The table below lists elastic constant C13 and Young's modulus for 11 crystals of four elements, calculated with PET-OMat-S in UPET 0.3.1.

<table>
<tr><th>crystal</th><th>structure</th><th>C13 (GPa)</th><th>Young's modulus (GPa)</th></tr>
<tr><td>Nb3WMo2C3</td><td>P3m1</td><td>153.7</td><td>298.6</td></tr>
<tr><td>CoPd3Si2Ge2</td><td>P4mm</td><td>110.2</td><td>140.2</td></tr>
<tr><td>Co2Ni2CuPd</td><td>P3m1</td><td>97.5</td><td>205.4</td></tr>
<tr><td>Li2ScTiRh4</td><td>R-3m</td><td>96.3</td><td>138.6</td></tr>
<tr><td>MnZn3Cd2O6</td><td>P3m1</td><td>83.2</td><td>85.3</td></tr>
<tr><td>FeCo2SnB</td><td>P4/mmm</td><td>78.1</td><td>232.6</td></tr>
<tr><td>Mg2AlCuS4</td><td>I-42m</td><td>54.4</td><td>68.4</td></tr>
<tr><td>GaCu2BiSe4</td><td>I-4</td><td>45.3</td><td>27.2</td></tr>
<tr><td>LuMgGa3In3</td><td>P-4m2</td><td>38.0</td><td>36.8</td></tr>
<tr><td>Zn2Hg2SeS3</td><td>P3m1</td><td>35.9</td><td>56.9</td></tr>
<tr><td>Ga2InBSb4</td><td>P3m1</td><td>27.3</td><td>36.7</td></tr>
</table>

At the top of the Young's modulus range is Nb3WMo2C3 with 298.6 GPa. At the bottom is GaCu2BiSe4 with 27.2 GPa. Elastic constant C13 generally follows Young's modulus: crystals whose Young's modulus is higher mostly have a higher elastic constant C13. FeCo2SnB and CoPd3Si2Ge2 run against this tendency. FeCo2SnB has the higher Young's modulus, 232.6 GPa against 140.2 GPa, yet its elastic constant C13 is lower: 78.1 GPa against 110.2 GPa. Another exception: Zn2Hg2SeS3 has a higher Young's modulus than GaCu2BiSe4 (56.9 GPa versus 27.2 GPa), while its elastic constant C13 is lower (35.9 GPa versus 45.3 GPa). Averaged over the 3 crystals that contain gallium, Young's modulus is 33.6 GPa. Over the other crystals it is 153.2 GPa.